Effective electron mass, mean nearest-neighbour distance and formation energy for crystals that contain sodium

The table lists 8 crystals that contain sodium with their effective electron mass, mean nearest-neighbour distance and formation energy. All values were calculated with r2SCAN in VASP 6.6.1.

```
crystal            electron mass (mₑ)  mean nearest-neighbour distance (Å)  formation energy (eV/atom)
Na2CdSe2O6 (R-3m)                0.68                               1.8902                      -1.340
NaZnF3 (Pnma)                    0.50                               2.0743                      -2.788
Na6AgAuO2 (Fm-3m)                0.24                               2.4685                      -0.850
Na2Se2S (Cmc2_1)                 0.40                               2.5235                      -0.770
Na2Zr3Cl8 (R3m)                  3.48                               2.6348                      -1.903
NaLiY2S4 (P-1)                   0.53                               2.6611                      -2.128
Na3Ag3As2 (R-3m)                 0.20                               2.7762                      -0.356
Na2HgI4 (P-42m)                  0.48                               2.9196                      -1.080
```

Among these crystals, the formation energy is highest for Na3Ag3As2 (-0.356 eV/atom). It is lowest for NaZnF3 (-2.788 eV/atom). Crystals with a higher formation energy mostly have a smaller effective electron mass. This is a tendency, and exceptions occur. Against the trend, the effective electron mass of Na2CdSe2O6 is larger than that of NaZnF3, at 0.68 mₑ against 0.50 mₑ. This holds although the formation energy of Na2CdSe2O6 is higher, at -1.340 eV/atom against -2.788 eV/atom.